The following table gathers 16 yttrium-doped crystals. For each of them, the distance to the site's neighbours and change in volume per atom were obtained by calculation with PET-OMat-S in UPET.

| crystal | crystal structure | defect | mean distance to neighbours (Å) | change in volume (%) |
|---|---|---|---|---|
| SrCa3Mg8 | P3m1 | Y-doped, cell of 36 atoms | 3.667 | −0.78 |
| LaCu5 | P6/mmm | Y-doped, cell of 36 atoms | 3.152 | −1.08 |
| CeCo2Si2 | I4/mmm | Y-doped, cell of 25 atoms | 3.090 | −0.74 |
| ThWB4 | Cmmm | Y-doped, cell of 24 atoms | 2.892 | −1.62 |
| BaTiO3 | Amm2 | Y-doped, cell of 40 atoms | 2.803 | −2.09 |
| TiPtGe | half-Heusler | Y-doped, cell of 24 atoms | 2.740 | 2.97 |
| La2Ti2O7 | Cmc2_1 | Y-doped, cell of 44 atoms | 2.712 | −1.27 |
| SrTiO3 | P4mm | Y-doped, cell of 30 atoms | 2.698 | −0.50 |
| CaSO4 | Cmcm | Y-doped, cell of 48 atoms | 2.413 | −0.72 |
| Zr3GeO8 | I-42m | Y-doped, cell of 24 atoms | 2.338 | 3.13 |
| CaF2 | fluorite | Y-doped, cell of 24 atoms | 2.332 | 1.42 |
| Bi2SeO2 | I4/mmm | Y-doped, cell of 25 atoms | 2.279 | −0.72 |
| Zr3HfO8 | P-42m | Y-doped, cell of 24 atoms | 2.273 | 1.86 |
| Mg2Zn3O5 | R-3m | Y-doped, cell of 40 atoms | 2.230 | 3.83 |
| Zr2HfTiO8 | I-4 | Y-doped, cell of 48 atoms | 2.229 | 1.38 |
| MgZn3Cd2O6 | R3 | Y-doped, cell of 24 atoms | 2.177 | 1.16 |

The distance to the site's neighbours spans a range from 2.177 Å for Y-doped MgZn3Cd2O6 up to 3.667 Å for Y-doped SrCa3Mg8. The distance to the site's neighbours tends to run against the change in volume per atom. Crystals whose change in volume per atom is larger mostly show a smaller distance to the site's neighbours, though not in every case. The tendency does not hold for Y-doped TiPtGe and Y-doped Bi2SeO2. Here the crystal with the larger change in volume per atom, Y-doped TiPtGe (2.97 % against −0.72 %), has the larger distance to the site's neighbours: 2.740 Å against 2.279 Å. The same kind of exception appears when Y-doped Zr3GeO8 is set beside Y-doped MgZn3Cd2O6. Here Y-doped Zr3GeO8 has the larger change in volume per atom (3.13 %, compared with 1.16 %), and yet its distance to the site's neighbours is larger (2.338 Å, compared with 2.177 Å). Among the 10 crystals that contain oxygen, the mean distance to the site's neighbours is 2.415 Å. The remaining crystals have a mean of 2.979 Å.